The table lists surface energy and mean nearest-neighbour distance for 12 films that contain zirconium, calculated with PET-OMAD-S in UPET 0.3.1.

```json
[
  {"crystal": "CsZr2As2(100)", "crystal structure": "I4/mmm", "film": "4.5 Å", "surface energy (J/m²)": 0.9, "mean nearest-neighbour distance (Å)": 2.800},
  {"crystal": "ZrGeO4(010)", "crystal structure": "Cmmm", "film": "13.4 Å", "surface energy (J/m²)": 1.1, "mean nearest-neighbour distance (Å)": 1.924},
  {"crystal": "ZrHfSi2(110)", "crystal structure": "P4/mmm", "film": "5.3 Å", "surface energy (J/m²)": 1.2, "mean nearest-neighbour distance (Å)": 2.679},
  {"crystal": "ZrSn2(010)", "crystal structure": "Fddd", "film": "12.1 Å", "surface energy (J/m²)": 1.3, "mean nearest-neighbour distance (Å)": 2.941},
  {"crystal": "ZrO2(001)", "crystal structure": "P2_1/c", "film": "7.8 Å", "surface energy (J/m²)": 1.4, "mean nearest-neighbour distance (Å)": 1.995},
  {"crystal": "ZrHfAu4(100)", "crystal structure": "C2/m", "film": "13.1 Å", "surface energy (J/m²)": 1.6, "mean nearest-neighbour distance (Å)": 2.849},
  {"crystal": "Zr2SiGe(010)", "crystal structure": "P2_1/m", "film": "7.7 Å", "surface energy (J/m²)": 1.8, "mean nearest-neighbour distance (Å)": 2.586},
  {"crystal": "ZrTiSi2(100)", "crystal structure": "Pmn2_1", "film": "9.2 Å", "surface energy (J/m²)": 2.0, "mean nearest-neighbour distance (Å)": 2.501},
  {"crystal": "ZrAg(001)", "crystal structure": "P4/nmm", "film": "6.5 Å", "surface energy (J/m²)": 2.3, "mean nearest-neighbour distance (Å)": 2.846},
  {"crystal": "ZrTiN(010)", "crystal structure": "Cmmm", "film": "7.7 Å", "surface energy (J/m²)": 2.4, "mean nearest-neighbour distance (Å)": 2.117},
  {"crystal": "ZrTi2N3(001)", "crystal structure": "Immm", "film": "13.8 Å", "surface energy (J/m²)": 3.2, "mean nearest-neighbour distance (Å)": 2.097},
  {"crystal": "ZrTaC2(11-20)", "crystal structure": "R-3m", "film": "9.6 Å", "surface energy (J/m²)": 3.6, "mean nearest-neighbour distance (Å)": 2.160}
]
```

A relation between mean nearest-neighbour distance and surface energy cannot be made out from these values. Of all entries, ZrSn2(010) has the largest mean nearest-neighbour distance, 2.941 Å, and ZrGeO4(010) the smallest mean nearest-neighbour distance, 1.924 Å.